### Calculated density, band gap, lattice parameter a and lattice parameter b of crystals of space group P2_1/m that contain sulfur

The table lists 8 crystals of space group P2_1/m that contain sulfur with their density, band gap, lattice parameter a and lattice parameter b. We calculate all values with rVV10 in VASP.

\begin{tabular}{lrrrr}
\hline
crystal & density (g/cm³) & band gap (eV) & a (Å) & b (Å) \\
\hline
ReWTeS3 & 7.96 & 0.000 & 5.76 & 3.2569 \\
WMoTeS3 & 6.71 & 0.521 & 5.70 & 3.3075 \\
WSnTeS3 & 5.98 & 0.000 & 6.89 & 3.3609 \\
TiS3 & 3.14 & 0.315 & 5.04 & 3.4416 \\
ZrS3 & 3.64 & 1.164 & 5.19 & 3.6749 \\
SnSeS & 5.01 & 0.462 & 5.97 & 3.8456 \\
Ge2TeS & 4.86 & 0.236 & 4.50 & 4.0369 \\
ThS3 & 5.23 & 1.816 & 5.50 & 4.2003 \\
\hline
\end{tabular}

The lattice parameter a ranges from 4.50 Å for Ge2TeS to 6.89 Å for WSnTeS3. As a rule, a larger lattice parameter a comes with a higher density. The rule is a tendency, not a law. ReWTeS3 has a lattice parameter a of 5.76 Å and a density of 7.96 g/cm³. WSnTeS3 has a larger lattice parameter a, 6.89 Å. Its density, 5.98 g/cm³, is nonetheless lower. This pair goes against the trend. Group the crystals. Those that contain tungsten (3 of them) average 6.12 Å in lattice parameter a. The remaining ones average 5.24 Å.